# Maximum zone-centre phonon frequency without LO shift and volume per atom of crystals of space group R3m

This table collects calculated values for 14 crystals of space group R3m. The properties shown are maximum zone-centre phonon frequency without LO shift and volume per atom, and every value comes from MACE-MPA-0 calculations in MACE.

```
crystal     max. phonon at Γ, no LO shift (cm⁻¹)  volume per atom (Å³)
AlFe3N4                                    570.0                 10.08
B4As2PN                                    823.7                 11.52
TaSiC2                                     645.4                 12.35
WGeC2                                      570.6                 12.44
Na2ZrAlBO6                                1099.0                 13.03
LuScO3                                     566.1                 13.26
CoPdRu2Si8                                 361.2                 14.90
Ti2CoCuSb2                                 237.6                 17.54
Na2Li2TeO                                  457.2                 19.98
BePbS2                                     426.7                 22.48
Al2In3P5                                   429.5                 24.14
Zn4Te2SeS                                  280.0                 25.93
In5AsP4                                    322.9                 27.26
Si2Sn3                                     364.8                 28.77
```

In this table, a larger volume per atom mostly comes with a lower maximum zone-centre phonon frequency without LO shift. We should read this as a tendency, since not every pair of crystals follows it. One exception is given by Na2ZrAlBO6 and AlFe3N4, with values of volume per atom of 13.03 Å³ and 10.08 Å³ and values of maximum zone-centre phonon frequency without LO shift of 1099.0 cm⁻¹ and 570.0 cm⁻¹. Here the crystal with the larger volume per atom, Na2ZrAlBO6, has the higher maximum zone-centre phonon frequency without LO shift. It is instructive to compare Na2ZrAlBO6 with LuScO3. Their volume per atom is almost the same (13.03 Å³ and 13.26 Å³), yet the maximum zone-centre phonon frequency without LO shift is 1099.0 cm⁻¹ for Na2ZrAlBO6 and 566.1 cm⁻¹ for LuScO3.

Calculations of this kind do not tell us whether all of these crystals can actually be made. Some of them exist only on paper.